The table lists phonon-limited resistivity at 300 K and density of states at the Fermi level for 6 crystals of two elements, calculated with r2SCAN in the unnamed code. The mean atomic mass follows directly from each formula and is not an output of the calculations.

| crystal | structure | resistivity from phonons at 300 K (μΩ cm) | mean atomic mass (u) | DOS at the Fermi level (states/eV per atom) |
|---|---|---|---|---|
| LaCu5 | P6/mmm | 23.9 | 76 | 0.645 |
| LaB6 | Pm-3m | 7.1 | 29 | 0.123 |
| ScSb | rock salt | 16.6 | 83 | 0.146 |
| TiN | rock salt | 16.9 | 31 | 0.414 |
| Zr3N | R-3c | 67.3 | 72 | 0.760 |
| CoSi2 | fluorite | 8.9 | 38 | 0.322 |

In this table, a higher density of states at the Fermi level usually comes with a higher phonon-limited resistivity at 300 K. An exception: CoSi2 has a higher density of states at the Fermi level than ScSb (0.322 states/eV per atom against 0.146 states/eV per atom), yet its phonon-limited resistivity at 300 K is lower (8.9 μΩ cm against 16.6 μΩ cm). Zr3N has the highest phonon-limited resistivity at 300 K in the table (67.3 μΩ cm), and LaB6 has the lowest phonon-limited resistivity at 300 K (7.1 μΩ cm).